# Crystals of space group Cm: computed band gaps

The table summarizes the band gaps computed for 18 crystals of space group Cm, using the PBE method as implemented in ABINIT. The values of the mean atomic mass are derived from the composition alone and are not results of the calculations.

```
crystal     band gap (eV)  mean atomic mass (u)
ZnCd3Te4             0.67                114.13
GaIn5Sb4P2           0.00                 99.40
AlGaInSb3            0.00                 96.13
AlGa2SbAs2           0.30                 73.01
Ga8As7P              0.30                 69.58
GaIn3P4              0.48                 67.26
Nb2SbPS2             0.00                 67.11
Al4W                 0.00                 58.35
In5BN6               0.00                 55.75
Al3GaAs3P            1.39                 50.80
YScAlInN4            1.47                 41.46
Sc2GaInO6            2.64                 37.04
Y2ScBN4              1.61                 36.20
ScAlGaInO6           2.78                 35.25
Y2AlBN4              1.81                 33.95
Mg3ZnS4              2.80                 33.32
Sc2AlGaO6            2.79                 28.26
Ga2B3P2N3            1.08                 27.58
```

In most cases, the mean atomic mass is lower where the band gap is larger. An exception is provided by ZnCd3Te4 and Nb2SbPS2: ZnCd3Te4 has the larger band gap (0.67 eV against 0.00 eV), yet its mean atomic mass is higher (114.13 u against 67.11 u). The 3 crystals that contain oxygen show a mean band gap of 2.74 eV, compared with 0.79 eV for the remaining ones.

Calculated with PBE, band gaps typically fall below the measured values. It should be kept in mind that such calculations do not show whether every one of these crystals can be made. Some of them exist only on paper.